This table collects calculated density and band gap for 17 crystals of two elements. The method throughout is r2SCAN, and the program is GPAW 26.7.0.

```json
[
  {"crystal": "K2S", "structure": "antifluorite", "density (g/cm³)": 1.80, "band gap (eV)": 2.75},
  {"crystal": "KCl", "structure": "rock salt", "density (g/cm³)": 1.99, "band gap (eV)": 5.83},
  {"crystal": "MgS", "structure": "wurtzite", "density (g/cm³)": 2.06, "band gap (eV)": 4.12},
  {"crystal": "KBr", "structure": "rock salt", "density (g/cm³)": 2.75, "band gap (eV)": 5.08},
  {"crystal": "Li2Se", "structure": "antifluorite", "density (g/cm³)": 2.85, "band gap (eV)": 3.48},
  {"crystal": "BP", "structure": "zinc blende", "density (g/cm³)": 2.97, "band gap (eV)": 1.42},
  {"crystal": "Mg2Ge", "structure": "antifluorite", "density (g/cm³)": 3.10, "band gap (eV)": 0.57},
  {"crystal": "KI", "structure": "rock salt", "density (g/cm³)": 3.13, "band gap (eV)": 4.62},
  {"crystal": "TiS2", "structure": "CdI2 type", "density (g/cm³)": 3.24, "band gap (eV)": 0.14},
  {"crystal": "RbCl", "structure": "CsCl type", "density (g/cm³)": 3.29, "band gap (eV)": 5.77},
  {"crystal": "CaO", "structure": "rock salt", "density (g/cm³)": 3.35, "band gap (eV)": 4.24},
  {"crystal": "NaI", "structure": "rock salt", "density (g/cm³)": 3.67, "band gap (eV)": 4.44},
  {"crystal": "MgTe", "structure": "zinc blende", "density (g/cm³)": 3.74, "band gap (eV)": 3.12},
  {"crystal": "Mg3Sb2", "structure": "P-3m1", "density (g/cm³)": 3.99, "band gap (eV)": 0.70},
  {"crystal": "CsBr", "structure": "CsCl type", "density (g/cm³)": 4.37, "band gap (eV)": 5.18},
  {"crystal": "InP", "structure": "wurtzite", "density (g/cm³)": 4.71, "band gap (eV)": 1.08},
  {"crystal": "PtS", "structure": "P4_2/mmc", "density (g/cm³)": 10.10, "band gap (eV)": 0.70}
]
```

The band gap ranges from 0.14 eV for TiS2 to 5.83 eV for KCl. In this table the density and the band gap show no clear relation to each other. A similar density does not guarantee a similar band gap. For Mg2Ge and KI the density is 3.10 g/cm³ and 3.13 g/cm³, while the band gap is 0.57 eV and 4.62 eV. Averaged over the 4 crystals that contain potassium, the band gap is 4.57 eV, compared with 2.69 eV for the rest.